# Crystals that contain niobium: elastic constant C13 and mean nearest-neighbour distance

Listed here are 15 crystals that contain niobium together with their elastic constant C13 and mean nearest-neighbour distance. The calculations used PET-OMAD-S as implemented in UPET 0.3.1.

```
crystal             C13 (GPa)  mean nearest-neighbour distance (Å)
Li2TaNbO6 (R-3)           102                                1.982
NaNbO3 (R3c)               64                                1.998
Ta5NbN6 (P-6)             154                                2.079
TiNbC (R3m)               113                                2.119
NbVBC (R3m)               167                                2.138
TiNbC2 (I4_1/amd)         111                                2.167
ZrNb2MoN4 (P-6m2)         191                                2.173
TiNbCN (P3m1)             124                                2.189
Ti3Nb3Al2C4 (P3m1)        104                                2.254
NbAlWC (P6_3mc)           136                                2.288
NbMo2 (I4/mmm)            151                                2.727
NbRhIr2 (P4/mmm)          189                                2.737
NbAl (I4_1/amd)            71                                2.763
NbTe4 (P4/mcc)             14                                2.873
BaNbAg2Sb4 (P4mm)          45                                2.922
```

In this table, elastic constant C13 and mean nearest-neighbour distance show no clear relation. At the top of the range in mean nearest-neighbour distance stands BaNbAg2Sb4 with 2.922 Å. At the bottom stands Li2TaNbO6 with 1.982 Å. Similar elastic constants C13 (154 GPa for Ta5NbN6, 151 GPa for NbMo2) do not bring similar mean nearest-neighbour distances here: 2.079 Å against 2.727 Å.